**Calculated mean nearest-neighbour distance, ionisation energy and band gap for films with (010) faces**

With r2SCAN+D3(BJ) in the unnamed plane-wave code, we calculate the mean nearest-neighbour distance, ionisation energy and band gap of 11 films with (010) faces and list them below.

| crystal | crystal structure | film | mean nearest-neighbour distance (Å) | ionisation energy (eV) | band gap (eV) |
|---|---|---|---|---|---|
| KNa2Cl3(010) | Immm | 11.8 Å | 2.8293 | 6.69 | 5.782 |
| Lu3InN4(010) | C2/m | 5.0 Å | 2.1741 | 3.44 | 0.150 |
| ScTaO4(010) | P2/c | 5.7 Å | 1.9118 | 7.56 | 4.601 |
| Nb2O5(010) | Pmmn | 12.9 Å | 1.8578 | 6.08 | 1.737 |
| In5AsP3N(010) | Imm2 | 8.2 Å | 2.4181 | 5.08 | 0.590 |
| Al2GaAsP2(010) | Imm2 | 3.9 Å | 2.3035 | 5.85 | 2.324 |
| NbAlO4(010) | Pbcn | 5.6 Å | 1.7928 | 7.76 | 4.349 |
| SiGeO4(010) | Cmmm | 9.2 Å | 1.7893 | 7.86 | 2.846 |
| Sc4AlGaN6(010) | C2/m | 13.8 Å | 2.0980 | 3.40 | 0.945 |
| BaSe2(010) | C2/c | 4.8 Å | 2.6492 | 5.50 | 1.669 |
| YGaIn2N4(010) | Cm | 5.4 Å | 2.0093 | 4.56 | 0.803 |

Crystals with a higher ionisation energy mostly have a larger band gap as well. Compare SiGeO4(010) and KNa2Cl3(010). The ionisation energy of SiGeO4(010) is higher, 7.86 eV against 6.69 eV, but its band gap is smaller: 2.846 eV against 5.782 eV. Likewise, In5AsP3N(010) has a higher ionisation energy than Sc4AlGaN6(010) (5.08 eV against 3.40 eV), and still its band gap of 0.590 eV is smaller than the 0.945 eV we compute for Sc4AlGaN6(010). The 4 crystals that contain nitrogen have a mean ionisation energy of 4.12 eV, while the others average 6.76 eV. SiGeO4(010) has the highest ionisation energy in the table, 7.86 eV, and Sc4AlGaN6(010) has the lowest ionisation energy, 3.40 eV.